Crystals that contain zinc: band gaps

The table lists the band gaps of 11 crystals that contain zinc, calculated with r2SCAN+rVV10 in VASP 6.6.1. All calculations use structures relaxed earlier with rev-vdW-DF2. The mean atomic mass is not calculated but follows from the formula.

\begin{tabular}{lrr}
\hline
crystal & band gap (eV) & mean atomic mass (u) \\
\hline
ZnPbO2 (R-3m) & 0.18 & 76.14 \\
ZnO (P4/nmm) & 0.00 & 40.69 \\
HfZnGe2O5 (P3m1) & 0.26 & 52.12 \\
ZnSnS2 (R-3m) & 1.23 & 62.05 \\
ZnSnS2 (Pm) & 0.00 & 62.05 \\
ZnHgSn2O4 (P4mm) & 0.00 & 70.92 \\
ZrZnGe2O5 (P3m1) & 0.42 & 42.43 \\
MgZnSn2O4 (P4mm) & 1.77 & 48.89 \\
ZnCl2 (C2/m) & 4.82 & 45.43 \\
ZnI2 (CdI2 type) & 2.25 & 106.39 \\
ZnGeTeSe (P-6m2) & 0.00 & 86.15 \\
\hline
\end{tabular}

Knowing the band gap says little here about the mean atomic mass.